**Films that contain lithium: electron affinity, ionisation energy and band gap**

We calculated the electron affinity, ionisation energy and band gap of 7 films that contain lithium with PBE+D4. The runs were done in CP2K. The table shows the results.

\begin{tabular}{lrrrrr}
\hline
crystal & crystal structure & film & electron affinity (eV) & ionisation energy (eV) & band gap (eV) \\
\hline
LiH(110) & rock salt & 12.6 Å & 1.216 & 4.3 & 3.1 \\
Li4HN(001) & I4\_1/a & 12.3 Å & 1.274 & 2.4 & 1.1 \\
Li4SeS(11-20) & R-3m & 8.3 Å & 2.064 & 5.3 & 3.2 \\
Li2In2S3O(11-20) & – & 8 Å, O at the surface & 3.513 & 5.8 & 2.3 \\
Li2In2TeS3(11-20) & – & 8 Å, Te at the surface & 4.037 & 5.8 & 1.8 \\
Li2In2SeS3(11-20) & – & 8 Å, Se at the surface & 4.072 & 6.3 & 2.2 \\
LiInS2(11-20) & – & 8 Å, S at the surface & 4.084 & 6.5 & 2.4 \\
\hline
\end{tabular}

The electron affinity and the ionisation energy tend to rise together. A larger electron affinity mostly goes with a higher ionisation energy. Li4HN(001) is an exception. Its electron affinity is larger than that of LiH(110) (1.274 eV against 1.216 eV). But its ionisation energy is lower: 2.4 eV against 4.3 eV. Split the table into the 4 crystals that contain indium and the rest. The mean ionisation energy is 6.1 eV for the first group and 4.0 eV for the second.